### A look at band gaps in crystals of space group R3m that contain nitrogen

Calculations with HSE06, run in the unnamed code, supplied the band gaps of the 12 crystals of space group R3m that contain nitrogen collected in the table below. The geometry of each crystal came from an earlier relaxation with r2SCAN, a method other than the one used for the values here. The mean atomic mass shown alongside follows from the formula alone and is not a calculated result.

<table>
<tr><th>crystal</th><th>mean atomic mass (u)</th><th>band gap (eV)</th></tr>
<tr><td>LiCSN</td><td>16.3</td><td>5.6</td></tr>
<tr><td>AlBN2</td><td>16.5</td><td>4.5</td></tr>
<tr><td>InBN2</td><td>38.4</td><td>1.9</td></tr>
<tr><td>YSc3InN5</td><td>40.9</td><td>1.5</td></tr>
<tr><td>AgCSN</td><td>41.5</td><td>3.4</td></tr>
<tr><td>Ti2GaN</td><td>44.9</td><td>0.0</td></tr>
<tr><td>AlIn4N5</td><td>55.6</td><td>1.0</td></tr>
<tr><td>AuCSN</td><td>63.8</td><td>2.2</td></tr>
<tr><td>Lu2YAlN4</td><td>65.2</td><td>1.2</td></tr>
<tr><td>In5AsP3N</td><td>75.6</td><td>0.0</td></tr>
<tr><td>In2AsN</td><td>79.6</td><td>0.0</td></tr>
<tr><td>In2SbN</td><td>91.4</td><td>0.0</td></tr>
</table>

The band gap and the mean atomic mass tend to pull in opposite directions: where the band gap is larger, the mean atomic mass is usually lower. Lu2YAlN4 and Ti2GaN go against the tendency: Lu2YAlN4 has the larger band gap of the two (1.2 eV against 0.0 eV), while its mean atomic mass is higher (65.2 u against 44.9 u). Taken as a group, the 3 crystals that contain sulfur reach an average band gap of 3.7 eV, whereas the rest average 1.1 eV.